Below are the density of states near the Fermi level, volume per atom and density of 8 crystals of space group P-3m1. All values were calculated with PBE+D3(BJ) in VASP 6.6.1.

```
crystal  DOS within 0.2 eV of the Fermi level (states/eV per atom)  volume per atom (Å³)  density (g/cm³)
TiTaTe4                                                        0.6                25.259             8.10
HfTeS                                                          0.4                24.764             7.56
ZrTaSe4                                                        0.4                22.827             7.13
GaSbI                                                          0.4                28.928             6.09
GaSbBr                                                         0.4                26.286             5.71
Al2Te3                                                         0.3                26.610             5.45
TaSn2S6                                                        0.2                21.143             5.33
GaSbCl                                                         0.3                24.528             5.12
```

The highest density belongs to TiTaTe4, at 8.10 g/cm³, while GaSbCl has the lowest, at 5.12 g/cm³. As a tendency, the density increases with the density of states near the Fermi level, so crystals with a higher density of states near the Fermi level mostly show a higher density. GaSbCl goes against this tendency: its density of states near the Fermi level is higher than that of TaSn2S6 (0.3 states/eV per atom against 0.2 states/eV per atom), yet its density is lower (5.12 g/cm³ against 5.33 g/cm³).